Films that contain arsenic: surface energy and mean nearest-neighbour distance

This table collects calculated surface energy and mean nearest-neighbour distance for 11 films that contain arsenic, obtained with SevenNet-l3i5+D3(BJ) in SevenNet 0.13.0.

```json
[
  {"crystal": "CdAs2O6(11-20)", "crystal structure": "P-31m", "film": "4.9 Å", "surface energy (J/m²)": 0.97, "mean nearest-neighbour distance (Å)": 1.810},
  {"crystal": "MgSiAs2(110)", "crystal structure": "I-42d", "film": "6.3 Å", "surface energy (J/m²)": 0.86, "mean nearest-neighbour distance (Å)": 2.382},
  {"crystal": "GaInAsP(100)", "crystal structure": "Pmn2_1", "film": "4.1 Å", "surface energy (J/m²)": 0.70, "mean nearest-neighbour distance (Å)": 2.406},
  {"crystal": "AlIn2AsP2(010)", "crystal structure": "Cm", "film": "8.2 Å", "surface energy (J/m²)": 0.84, "mean nearest-neighbour distance (Å)": 2.435},
  {"crystal": "GaAlAs2(11-20)", "crystal structure": "P3m1", "film": "8.0 Å", "surface energy (J/m²)": 0.82, "mean nearest-neighbour distance (Å)": 2.435},
  {"crystal": "GaAs(110)", "crystal structure": "zinc blende", "film": "8.0 Å", "surface energy (J/m²)": 0.80, "mean nearest-neighbour distance (Å)": 2.439},
  {"crystal": "In3As2P(100)", "crystal structure": "C2", "film": "12.6 Å", "surface energy (J/m²)": 0.72, "mean nearest-neighbour distance (Å)": 2.591},
  {"crystal": "InAs(110)", "crystal structure": "zinc blende", "film": "8.6 Å", "surface energy (J/m²)": 0.62, "mean nearest-neighbour distance (Å)": 2.647},
  {"crystal": "In3SbAs2(11-20)", "crystal structure": "P3m1", "film": "4.4 Å", "surface energy (J/m²)": 0.49, "mean nearest-neighbour distance (Å)": 2.689},
  {"crystal": "BaCd2As2(10-11)", "crystal structure": "P-3m1", "film": "6.9 Å", "surface energy (J/m²)": 0.78, "mean nearest-neighbour distance (Å)": 2.776},
  {"crystal": "Ca2As(100)", "crystal structure": "I4/mmm", "film": "4.6 Å", "surface energy (J/m²)": 0.41, "mean nearest-neighbour distance (Å)": 2.920}
]
```

Crystals with a larger mean nearest-neighbour distance mostly have a lower surface energy. GaAs(110) goes against this tendency: its mean nearest-neighbour distance is larger than that of GaInAsP(100) (2.439 Å against 2.406 Å), yet its surface energy is higher (0.80 J/m² against 0.70 J/m²). The mean nearest-neighbour distance of Ca2As(100), 2.920 Å, is the largest value in the table, and that of CdAs2O6(11-20), 1.810 Å, is the smallest.